# Sheets that contain molybdenum: mean nearest-neighbour distance, band gap, energy above the bulk and ionisation energy

The following table contains calculated values of the mean nearest-neighbour distance, band gap, energy above the bulk and ionisation energy for 8 sheets that contain molybdenum. The calculations were carried out in the unnamed code with PBE+D3(BJ).

```
crystal          form  mean nearest-neighbour distance (Å)  band gap (eV)  energy above the bulk (J/m²)  ionisation energy (eV)
WMoSe4       4 layers                               2.5301            0.9                           0.6                   4.880
MoSe2        4 layers                               2.5271            0.9                           0.6                   4.929
WMoS4        3 layers                               2.4030            1.0                           0.6                   5.233
MoS2         2 layers                               2.4010            1.2                           0.5                   5.426
MoSeS    single layer                               2.4421            1.6                           0.5                   5.545
W2MoS6   single layer                               2.4060            1.8                           0.5                   5.767
WMo2S6   single layer                               2.4047            1.7                           0.5                   5.845
WMoO4        5 layers                               2.0298            0.8                           0.5                   6.199
```

As a rule, the crystals with the higher ionisation energy are those with the lower energy above the bulk. Of the crystals listed, WMoO4 has the highest ionisation energy, at 6.199 eV, and WMoSe4 the lowest, at 4.880 eV. The 3 crystals that contain selenium have a mean ionisation energy of 5.118 eV, the others one of 5.694 eV.